### Computed values of density of states near the Fermi level and mean nearest-neighbour distance across crystals that contain nickel

Calculations with RPBE in VASP were carried out for 8 crystals that contain nickel. The table gives the resulting density of states near the Fermi level and mean nearest-neighbour distance.

| crystal | structure | DOS within 0.2 eV of the Fermi level (states/eV per atom) | mean nearest-neighbour distance (Å) |
|---|---|---|---|
| NiSi | Pnma | 0.3 | 2.30 |
| CoNi2Pt2Si4 | P3m1 | 0.5 | 2.32 |
| Ni4PtSi3 | R3 | 0.5 | 2.33 |
| Ni4Si3Sn | R3 | 0.5 | 2.39 |
| Ni3SnPbS2 | R-3m | 0.5 | 2.39 |
| Al2Ni | P-3m1 | 0.4 | 2.50 |
| SrNi2As2 | I4/mmm | 0.7 | 2.58 |
| NiW2 | I4/mmm | 1.4 | 2.68 |

As a rule, the crystals whose density of states near the Fermi level is higher are also those whose mean nearest-neighbour distance is larger. The tendency is not without exceptions. Not every pair follows the trend, however. CoNi2Pt2Si4 has a higher density of states near the Fermi level than Al2Ni, with 0.5 states/eV per atom compared with 0.4 states/eV per atom, but its mean nearest-neighbour distance of 2.32 Å is smaller than the 2.50 Å of Al2Ni.

The 4 crystals that contain silicon have a mean density of states near the Fermi level of 0.5 states/eV per atom, compared with 0.8 states/eV per atom for the remaining ones. The density of states near the Fermi level ranges from 0.3 states/eV per atom for NiSi to 1.4 states/eV per atom for NiW2.